Band gaps computed for crystals that contain oxygen

The table below lists the band gaps of 12 crystals that contain oxygen, calculated with rSCAN in Quantum ESPRESSO 7.5. These calculations start from structures relaxed with r2SCAN. The mean atomic mass column is derived from the formula of each crystal, not calculated.

```
crystal    structure  mean atomic mass (u)  band gap (eV)
SiO2           Fd-3m                    20           5.99
K3LiO2         Pn-3m                    26           1.97
CaZrAl2O6        R32                    28           4.23
CuO         P4_2/mmc                    40           0.00
TaNb2VO10         Pm                    41           1.29
NbO2          rutile                    42           0.00
LaAlO3        I4/mcm                    43           3.97
TaNb3O10          Pm                    44           3.03
BaCaZr2O6      I-42m                    46           4.28
BaTiO3          P4mm                    47           2.33
WO3          P-42_1m                    58           1.22
La2O3          P-3m1                    65           4.26
```

The 3 crystals that contain niobium have a mean band gap of 1.44 eV. The others have a mean of 3.14 eV. Plotting the band gap against the mean atomic mass for these entries gives no recognizable trend.